We list below the refractive index and formation energy of 10 crystals of three elements. None of these numbers is measured: all come from PBEsol calculations run in VASP 6.6.1.

```
crystal,structure,long-wavelength refractive index,formation energy (eV/atom)
RbAsF6,R-3,1.43,-2.4657
SrPbF4,P4/mmm,1.68,-3.1653
SrPbF4,R-3m,1.68,-3.1642
HfGeO4,C2/m,1.99,-2.6280
CaMgC4,Cmmm,2.00,0.3038
Tl2BrCl,R-3m,2.24,-0.9231
Ba2PbO4,I4/mmm,2.27,-2.0702
Ca3SeS2,P-6m2,2.34,-2.0788
YGaN2,I-42d,2.72,-1.0134
Ag3PS3,R3c,2.99,-0.0980
```

The formation energy is highest for CaMgC4, at 0.3038 eV/atom, and lowest for SrPbF4 (P4/mmm), at -3.1653 eV/atom. As a rule of thumb, a higher formation energy goes with a higher refractive index in this table, with some exceptions.

One exception: CaMgC4 has a higher formation energy than Ca3SeS2 (0.3038 eV/atom against -2.0788 eV/atom), while its refractive index is lower (2.00 against 2.34). Of the crystals in the table, 3 contain fluorine. Their mean formation energy is -2.9317 eV/atom, while that of the others is -1.2154 eV/atom.